Using GPAW 26.7.0 at the PBE level, the work function and density of states near the Fermi level were obtained for 6 films that contain gallium. They are listed below.

```
crystal	crystal structure	film	work function (eV)	DOS within 0.2 eV of the Fermi level (states/eV per atom)
Zr3Ga2(100)	P4/mbm	7.4 Å	3.721	1.47
Zr9Ga2Si4(100)	–	11 Å, Ga at the surface	3.659	1.06
Sc2Ta2GaAs(110)	F222	6.8 Å	3.582	0.76
ZrGa3(100)	I4/mmm	7.8 Å	4.160	0.68
GaPd2(010)	Pnma	8.2 Å	4.564	0.47
ZnGa4PtSi4(010)	–	12 Å, Si at the surface	4.507	0.39
```

On the whole, the work function is smaller where the density of states near the Fermi level is higher. Zr3Ga2(100) and Sc2Ta2GaAs(110) go against this: Zr3Ga2(100) has the higher density of states near the Fermi level (1.47 states/eV per atom against 0.76 states/eV per atom), yet its work function is larger (3.721 eV against 3.582 eV). The 3 crystals that contain zirconium have a mean work function of 3.847 eV. The others average 4.218 eV. GaPd2(010) has the largest work function in the table (4.564 eV) and Sc2Ta2GaAs(110) the smallest (3.582 eV).